The table below gives calculated minimum direct gaps for 10 crystals of space group R-3, obtained with G0W0@PBEsol as implemented in VASP. Structures were taken as relaxed with PBE prior to the calculations reported here. Unlike the other columns, the mean atomic mass comes straight from the composition and involves no calculation of the crystal.

| crystal | mean atomic mass (u) | minimum direct gap (eV) |
|---|---|---|
| La2WO6 | 62.0 | 4.787 |
| La2TeO6 | 55.7 | 6.194 |
| LiBiO3 | 52.8 | 2.364 |
| La2MoO6 | 52.2 | 3.997 |
| LiTaO3 | 47.2 | 6.450 |
| HfWH2O6 | 46.0 | 3.671 |
| Na2TaNbO6 | 41.6 | 3.532 |
| HfMoH2O6 | 37.2 | 2.946 |
| Li2WGeO6 | 36.6 | 4.491 |
| LiNbO3 | 29.6 | 5.788 |

Sorting by mean atomic mass does not bring the values of minimum direct gap into any recognisable order. Across the set, minimum direct gap ranges from 2.364 eV for LiBiO3 to 6.450 eV for LiTaO3.